# Computed elastic constant C44 and mean nearest-neighbour distance for a set of crystals of three elements

This table summarises the elastic constant C44 and mean nearest-neighbour distance of 7 crystals of three elements. Each value comes from a MACE-MPA-0 calculation run in MACE.

<table>
<tr><th>crystal</th><th>structure</th><th>C44 (GPa)</th><th>mean nearest-neighbour distance (Å)</th></tr>
<tr><td>TbSnAs</td><td>P-6m2</td><td>16.6</td><td>2.95</td></tr>
<tr><td>CaSnSe2</td><td>R-3m</td><td>34.4</td><td>3.01</td></tr>
<tr><td>Ga3As2P</td><td>I-4m2</td><td>49.7</td><td>2.44</td></tr>
<tr><td>Co2NiCu3</td><td>P-3m1</td><td>50.2</td><td>2.50</td></tr>
<tr><td>TiNbCu4</td><td>F-43m</td><td>57.9</td><td>2.59</td></tr>
<tr><td>HfNiSi</td><td>half-Heusler</td><td>81.4</td><td>2.50</td></tr>
<tr><td>HfTiC2</td><td>P4/mmm</td><td>173.8</td><td>2.26</td></tr>
</table>

In terms of elastic constant C44, the extremes are HfTiC2 (173.8 GPa) and TbSnAs (16.6 GPa). Crystals with a higher elastic constant C44 generally have a smaller mean nearest-neighbour distance, although the trend is not without exceptions. For TiNbCu4 and Ga3As2P the pattern is reversed: TiNbCu4 has the higher elastic constant C44 (57.9 GPa vs 49.7 GPa) but the larger mean nearest-neighbour distance (2.59 Å vs 2.44 Å).